## Table of Fermi velocity, degree of spin polarisation near the Fermi level, density of states near the Fermi level and net spin moment per atom for crystals that contain cobalt

The Fermi velocity, degree of spin polarisation near the Fermi level, density of states near the Fermi level and net spin moment per atom below were calculated for 13 crystals that contain cobalt with PBE, using GPAW 26.7.0.

| crystal | structure | mean Fermi velocity (×10⁵ m/s) | degree of spin polarisation (%) | DOS within 0.2 eV of the Fermi level (states/eV per atom) | net moment per atom (μB) |
|---|---|---|---|---|---|
| CoF3 | ReO3 type | 2.01 | 70.67 | 1.062 | 0.81 |
| AlCo2Mo | Heusler | 2.49 | 62.53 | 0.780 | 0.72 |
| CoCu2Ru | Heusler | 2.56 | 44.18 | 1.047 | 0.77 |
| CoNi2Pt | Pmmm | 2.58 | 68.91 | 1.232 | 0.88 |
| MnCoSe | half-Heusler | 2.71 | 96.95 | 0.610 | 1.33 |
| CoNi2Pt | P4mm | 2.79 | 69.83 | 1.306 | 0.86 |
| CoCuAuPt | Pmm2 | 2.85 | 69.75 | 0.902 | 0.58 |
| CoAg2Ru | Heusler | 2.87 | 69.87 | 1.125 | 0.85 |
| AlCoPt | P3m1 | 2.89 | 34.71 | 0.920 | 0.25 |
| Co3Pd | C2/m | 2.97 | 72.41 | 1.033 | 1.39 |
| CoPdPt | P3m1 | 3.69 | 66.04 | 1.101 | 0.87 |
| CoRu2 | CdI2 type | 3.75 | 5.05 | 1.475 | 0.43 |
| CoAg3 | P-6m2 | 4.56 | 57.68 | 0.711 | 0.45 |

Across these crystals, degree of spin polarisation near the Fermi level and density of states near the Fermi level do not follow each other in any clear way.